**Volume per atom and formation energy for a set of crystals that contain carbon**

Listed below are the volume per atom and formation energy of 9 crystals that contain carbon. None of the values is taken from experiment: each was calculated with PBEsol, with VASP used for the runs.

| crystal | structure | volume per atom (Å³) | formation energy (eV/atom) |
|---|---|---|---|
| Ti5CN4 | C2/m | 9.4 | -1.77 |
| NbW4MoC6 | Cm | 10.4 | -0.23 |
| TaVC | P-3m1 | 12.2 | -0.53 |
| Zr2Hf5C7 | C2/m | 12.4 | -1.00 |
| GeCO4 | P1 | 12.5 | -1.35 |
| Zr2Si3C5 | R3m | 12.6 | -0.06 |
| SiCO4 | P6_3mc | 13.4 | -1.78 |
| Ta2AlC | P6_3/mmc | 14.1 | -0.58 |
| CaH2Se3CCl | C2/m | 20.3 | -0.46 |

No clear relation between the formation energy and the volume per atom can be seen in this table. The largest volume per atom in the table is found for CaH2Se3CCl, at 20.3 Å³, and the smallest volume per atom for Ti5CN4, at 9.4 Å³.